The table below lists the formation energies of 7 crystals that contain tungsten, calculated with r2SCAN in GPAW 26.7.0. The mean atomic mass listed in the table is not a calculated result. It follows directly from the chemical formula.

| crystal | structure | mean atomic mass (u) | formation energy (eV/atom) |
|---|---|---|---|
| TiWO4 | Pmmm | 49.3 | -2.5946 |
| Ti2W3SiC6 | P-62m | 62.3 | -0.1989 |
| Ta2Nb3WC3N3 | P31m | 75.2 | -0.8517 |
| NiPt4W2Si5 | Pm | 112.3 | -0.3851 |
| Ti2TaAlW4 | P4/mmm | 129.9 | 0.0972 |
| WMo | Amm2 | 139.9 | 0.0007 |
| NbW3 | R-3m | 161.1 | -0.0586 |

- On the whole, the formation energy is higher where the mean atomic mass is higher, though the tendency is not strict.
- NbW3 and Ti2TaAlW4 run against this tendency. NbW3 has the higher mean atomic mass of the two (161.1 u against 129.9 u), yet its formation energy is lower (-0.0586 eV/atom against 0.0972 eV/atom).
- The highest formation energy in the table belongs to Ti2TaAlW4, at 0.0972 eV/atom. The lowest belongs to TiWO4, at -2.5946 eV/atom.